This screening covered 11 selenium vacancies in crystals that contain sulfur. Their maximum shift of a host atom, outward shift of the neighbours and defect formation energy were computed with PET-OMat-S in UPET and are collected in the table.

```json
[
  {"crystal": "Hf3SnSe2S6", "crystal structure": "–", "defect": "Se vacancy, sheet, cell of 35 atoms", "max. shift of a host atom (Å)": 0.48, "mean outward shift of neighbours (Å)": 0.202, "defect formation energy (eV)": 1.12},
  {"crystal": "Mg2Cd4Se3S3", "crystal structure": "P-3m1", "defect": "Se vacancy (site 2 of 2), cell of 35 atoms", "max. shift of a host atom (Å)": 0.11, "mean outward shift of neighbours (Å)": 0.106, "defect formation energy (eV)": 1.83},
  {"crystal": "ZnCd2SeS2", "crystal structure": "P3m1", "defect": "Se vacancy (site 2 of 2), cell of 35 atoms", "max. shift of a host atom (Å)": 0.57, "mean outward shift of neighbours (Å)": -0.341, "defect formation energy (eV)": 2.10},
  {"crystal": "FeCu2Se2S", "crystal structure": "P3m1", "defect": "Se vacancy (site 2 of 4), cell of 35 atoms", "max. shift of a host atom (Å)": 1.16, "mean outward shift of neighbours (Å)": -0.616, "defect formation energy (eV)": 0.93},
  {"crystal": "Zn2SeS", "crystal structure": "P3m1", "defect": "Se vacancy (site 2 of 3), cell of 35 atoms", "max. shift of a host atom (Å)": 0.52, "mean outward shift of neighbours (Å)": -0.300, "defect formation energy (eV)": 3.35},
  {"crystal": "PtSeS", "crystal structure": "–", "defect": "Se vacancy, sheet, cell of 35 atoms", "max. shift of a host atom (Å)": 0.11, "mean outward shift of neighbours (Å)": -0.026, "defect formation energy (eV)": 1.65},
  {"crystal": "Zn4SeS3", "crystal structure": "P3m1", "defect": "Se vacancy, cell of 31 atoms", "max. shift of a host atom (Å)": 0.45, "mean outward shift of neighbours (Å)": -0.235, "defect formation energy (eV)": 3.31},
  {"crystal": "Pb2SeS", "crystal structure": "P4/mmm", "defect": "Se vacancy, cell of 31 atoms", "max. shift of a host atom (Å)": 0.09, "mean outward shift of neighbours (Å)": -0.086, "defect formation energy (eV)": 2.11},
  {"crystal": "TaNbWSe4S2", "crystal structure": "–", "defect": "Se vacancy (site 2 of 4), sheet, cell of 26 atoms", "max. shift of a host atom (Å)": 0.15, "mean outward shift of neighbours (Å)": 0.072, "defect formation energy (eV)": 2.56},
  {"crystal": "MgCd5Se3S3", "crystal structure": "Pm", "defect": "Se vacancy (next to 4 Cd), cell of 23 atoms", "max. shift of a host atom (Å)": 0.64, "mean outward shift of neighbours (Å)": -0.256, "defect formation energy (eV)": 2.64},
  {"crystal": "Cd2SeS", "crystal structure": "R3m", "defect": "Se vacancy (site 1 of 2), cell of 31 atoms", "max. shift of a host atom (Å)": 0.69, "mean outward shift of neighbours (Å)": -0.288, "defect formation energy (eV)": 2.66}
]
```

We see no consistent pattern linking defect formation energy to outward shift of the neighbours among these crystals. Among the crystals that contain zinc, 3 in number, the mean defect formation energy is 2.92 eV, against 1.94 eV among the others. The Se vacancy in Zn2SeS has the highest defect formation energy in the set, at 3.35 eV, while the lowest defect formation energy belongs to the Se vacancy in FeCu2Se2S, at 0.93 eV. The defects are neutral, and their energies are for atoms exchanged with the pure elements.